**Cobalt-doped crystals: change in volume per atom, gap between filled and empty levels and substitution energy**

For 19 cobalt-doped crystals, the change in volume per atom, gap between filled and empty levels and substitution energy were calculated in the unnamed plane-wave code at the r2SCAN level and are listed in the table.

\begin{tabular}{lrrrrr}
\hline
crystal & crystal structure & defect & change in volume (\%) & gap between filled and empty levels (eV) & substitution energy (eV) \\
\hline
Cs4AgAu3O4 & Fmm2 & Co-doped, cell of 36 atoms & -0.609 & 0.543 & -0.071 \\
YCuO2 & R-3m & Co-doped, cell of 28 atoms & 0.127 & 2.290 & 0.286 \\
WSi2 & P6\_222 & Co-doped, cell of 27 atoms & -0.005 & 0.000 & 0.386 \\
HgTe & zinc blende & Co-doped, cell of 32 atoms & -1.919 & 0.000 & 0.450 \\
MgTiNi2Sb2 & I-42d & Co-doped, cell of 24 atoms & -0.094 & 0.000 & 0.687 \\
LiH & rock salt & Co-doped, cell of 54 atoms & -1.520 & 1.749 & 1.020 \\
ZnS & R3m & Co-doped, cell of 30 atoms & -0.311 & 1.781 & 1.063 \\
Sc3In2N5 & C2/m & Co-doped, cell of 30 atoms & -2.632 & 1.513 & 1.092 \\
InCuSe2 & I-42d & Co-doped, cell of 40 atoms & -1.785 & 0.000 & 1.117 \\
Zr2InPd2Sb & I-42d & Co-doped, cell of 24 atoms & -1.353 & 0.000 & 1.178 \\
ZnAl2O4 & spinel & Co-doped, cell of 28 atoms & 0.130 & 2.456 & 1.211 \\
Si3Ge & P-4m2 & Co-doped, cell of 32 atoms & -0.979 & 0.000 & 1.919 \\
Ba2LaRuO6 & P-1 & Co-doped, cell of 40 atoms & -1.436 & 0.154 & 2.001 \\
Si & Cmcm & Co-doped, cell of 60 atoms & -0.441 & 0.303 & 2.156 \\
Ge & P4\_32\_12 & Co-doped, cell of 48 atoms & -0.847 & 0.000 & 2.221 \\
GeO2 & Pbcn & Co-doped, cell of 24 atoms & 1.066 & 0.447 & 3.328 \\
SiC & P3m1 & Co-doped, cell of 40 atoms & 0.264 & 0.000 & 3.864 \\
AlAgO2 & P6\_3/mmc & Co-doped, cell of 32 atoms & -0.185 & 1.653 & 4.722 \\
SrTiO3 & I4/mcm & Co-doped, cell of 40 atoms & -0.354 & 0.023 & 8.161 \\
\hline
\end{tabular}

We see no clear link between the change in volume per atom and the gap between filled and empty levels among these crystals. The largest change in volume per atom in the table belongs to Co-doped GeO2 (1.066 %), the smallest to Co-doped Sc3In2N5 (−2.632 %). The defects are neutral, and their energies are for atoms exchanged with the pure elements.